### Computed effective hole mass and effective electron mass for crystals that contain selenium

Runs in FLEUR with LDA gave the effective hole mass and effective electron mass of the 9 crystals that contain selenium listed in the table. The calculations started from structures already relaxed with r2SCAN+D3(BJ). Unlike the other columns, the mean atomic mass followed directly from the formula.

| crystal | structure | hole mass (mₑ) | electron mass (mₑ) | mean atomic mass (u) |
|---|---|---|---|---|
| MoSe2 | P6_3/mmc | 0.94 | 0.6 | 85 |
| HfSeS | P3m1 | 0.27 | 0.5 | 97 |
| SnSe2 | CdI2 type | 0.94 | 0.3 | 92 |
| BiSeI | Pnma | 0.91 | 0.3 | 138 |
| Mo2Se3S | P-3m1 | 1.03 | 0.6 | 77 |
| SnSeS | P3m1 | 0.63 | 0.3 | 77 |
| ZrSeS | P3m1 | 0.29 | 0.6 | 67 |
| Sn2Se3S | P-3m1 | 0.54 | 0.3 | 84 |
| Al2SeS | Cm | 0.48 | 0.5 | 41 |

The effective hole mass ranged from 0.27 mₑ for HfSeS up to 1.03 mₑ for Mo2Se3S. In this table, knowing the effective hole mass of a crystal said little about its mean atomic mass.